# Calculated elastic constant C12, minimum optical phonon frequency, Young's modulus and Poisson's ratio of crystals that contain silver

The table lists the elastic constant C12, minimum optical phonon frequency, Young's modulus and Poisson's ratio of 11 crystals that contain silver, which we calculate with PET-OMAD-S in UPET 0.3.1.

| crystal | structure | C12 (GPa) | min. optical phonon at Γ (cm⁻¹) | Young's modulus (GPa) | Poisson's ratio |
|---|---|---|---|---|---|
| SrAg2Si2 | I4/mmm | 28.32 | 87.6 | 111.99 | 0.2598 |
| YAgSn | P-62m | 47.61 | 61.1 | 101.97 | 0.2764 |
| Ag6RhIr | P-6m2 | 128.30 | 80.2 | 135.81 | 0.3469 |
| LiTiAg2 | Heusler | 78.12 | 103.5 | 75.10 | 0.3560 |
| Ag3Hg | Cu3Au type | 95.88 | 95.2 | 94.34 | 0.3586 |
| CdAg2GeSe4 | I-42m | 48.44 | 27.8 | 39.67 | 0.3766 |
| CaLiAlAg | F-43m | 41.12 | 109.0 | 31.24 | 0.3859 |
| AgPd2Bi | Heusler | 120.06 | 102.3 | 63.81 | 0.4143 |
| Cd2AgAu | Heusler | 98.83 | 82.5 | 50.36 | 0.4161 |
| ScGaAg2 | Heusler | 93.85 | 100.4 | 46.09 | 0.4191 |
| ScAgSeS | R3m | 52.62 | 44.1 | 32.86 | 0.4307 |

The data show a broad trend in which the Young's modulus is lower where the Poisson's ratio is higher. ScGaAg2 departs from this trend: its Poisson's ratio is higher than that of CaLiAlAg (0.4191 against 0.3859), yet its Young's modulus is higher (46.09 GPa against 31.24 GPa). With 0.4307, ScAgSeS tops the table in Poisson's ratio, and SrAg2Si2 comes last with 0.2598.